## Crystals of space group F-43m that contain fluorine: lattice parameter a, density, formation energy and band gap

We use Quantum ESPRESSO 7.5 with PBEsol to calculate the lattice parameter a, density, formation energy and band gap of 7 crystals of space group F-43m that contain fluorine. The table shows the results.

| crystal | a (Å) | density (g/cm³) | formation energy (eV/atom) | band gap (eV) |
|---|---|---|---|---|
| InBTeF4 | 7.5061 | 5.2 | -1.945 | 0.0 |
| InBSF4 | 7.0403 | 4.4 | -1.866 | 0.0 |
| InBSeF4 | 7.2062 | 5.0 | -1.916 | 0.0 |
| CsNaNiF6 | 8.4342 | 3.6 | -2.136 | 1.7 |
| RbKNiF6 | 8.2584 | 3.5 | -2.239 | 1.8 |
| NaTlGeF6 | 8.2994 | 4.8 | -2.464 | 5.1 |
| CsRbNaScF6 | 8.6962 | 4.0 | -3.336 | 7.1 |

As a rule, the table shows a smaller lattice parameter a for crystals whose formation energy is higher. The trend breaks for CsNaNiF6 and RbKNiF6. Although the formation energy of CsNaNiF6 is higher (-2.136 eV/atom, compared with -2.239 eV/atom for RbKNiF6), the lattice parameter a of CsNaNiF6 is larger (8.4342 Å, compared with 8.2584 Å). The largest lattice parameter a we find is that of CsRbNaScF6, 8.6962 Å, and the smallest lattice parameter a is that of InBSF4, 7.0403 Å.